**Computed volume per atom and density for a set of crystals of three elements**

For 9 crystals of three elements, the table gives the volume per atom and density as calculated with optB88-vdW. The calculations were run in VASP. Unlike the other columns, the mean atomic mass needs no calculation, since it is fixed by the formula alone.

<table>
<tr><th>crystal</th><th>volume per atom (Å³)</th><th>density (g/cm³)</th><th>mean atomic mass (u)</th></tr>
<tr><td>In2TeSe (R3m)</td><td>33.565</td><td>5.4</td><td>109.1</td></tr>
<tr><td>PdRuGe2 (Pmc2_1)</td><td>15.941</td><td>9.2</td><td>88.2</td></tr>
<tr><td>SnPbC2 (P-4m2)</td><td>17.737</td><td>8.2</td><td>87.5</td></tr>
<tr><td>CdHgO2 (Pmmn)</td><td>14.198</td><td>10.1</td><td>86.2</td></tr>
<tr><td>HfAlNi2 (Heusler)</td><td>14.027</td><td>9.6</td><td>80.7</td></tr>
<tr><td>LiRh2As (Heusler)</td><td>13.140</td><td>9.1</td><td>71.9</td></tr>
<tr><td>LiAlAg2 (Heusler)</td><td>15.821</td><td>6.6</td><td>62.4</td></tr>
<tr><td>PbTiO3 (cubic perovskite)</td><td>12.313</td><td>8.2</td><td>60.6</td></tr>
<tr><td>ZrNb5N6 (Cmmm)</td><td>11.256</td><td>7.9</td><td>53.3</td></tr>
</table>

In this table, a higher mean atomic mass mostly goes along with a larger volume per atom. LiAlAg2 and HfAlNi2 are one counterexample. The mean atomic mass of HfAlNi2 (80.7 u) is higher than that of LiAlAg2 (62.4 u), but the volume per atom of HfAlNi2 (14.027 Å³) is smaller than that of LiAlAg2 (15.821 Å³).